# Films that contain germanium: electron affinity, ionisation energy and band gap

To get a feel for how such data can be read, we start from a table of 9 films that contain germanium. Their electron affinity, ionisation energy and band gap were calculated with HSEsol in VASP. The structures used here were not relaxed with the same method but had been relaxed beforehand with r2SCAN.

| crystal | crystal structure | film | electron affinity (eV) | ionisation energy (eV) | band gap (eV) |
|---|---|---|---|---|---|
| Mg2Ge(311) | antifluorite | 17.3 Å | 3.7 | 4.020 | 0.3 |
| Si2Ge2SnC(11-20) | P3m1 | 7.6 Å | 4.6 | 5.015 | 0.4 |
| Cu2GeS3(010) | Cc | 5.6 Å | 5.2 | 5.953 | 0.7 |
| Sc2GeTe4(100) | I-4m2 | 5.8 Å | 3.9 | 5.353 | 1.4 |
| AlGeP(11-20) | P3m1 | 3.9 Å | 4.0 | 5.616 | 1.6 |
| Si2Ge(11-20) | P3m1 | 5.8 Å, H-capped | 3.1 | 5.202 | 2.1 |
| SiGe(110) | zinc blende | 3.9 Å, H-capped | 2.6 | 5.458 | 2.9 |
| TiGeO4(010) | Cmmm | 6.5 Å | 5.8 | 9.065 | 3.3 |
| Sc2HfGeO7(010) | Cm | 4.4 Å | 1.9 | 6.865 | 4.9 |

- As a rule of thumb for this table, a larger band gap mostly comes with a higher ionisation energy, even if not every pair of crystals follows it.
- The comparison of Si2Ge(11-20) with Cu2GeS3(010) goes against the trend. Although Si2Ge(11-20) has the larger band gap of the two, 2.1 eV rather than 0.7 eV, its ionisation energy is lower: 5.202 eV against 5.953 eV.
- Of all the crystals listed, Sc2HfGeO7(010) has the largest band gap (4.9 eV) and Mg2Ge(311) the smallest (0.3 eV).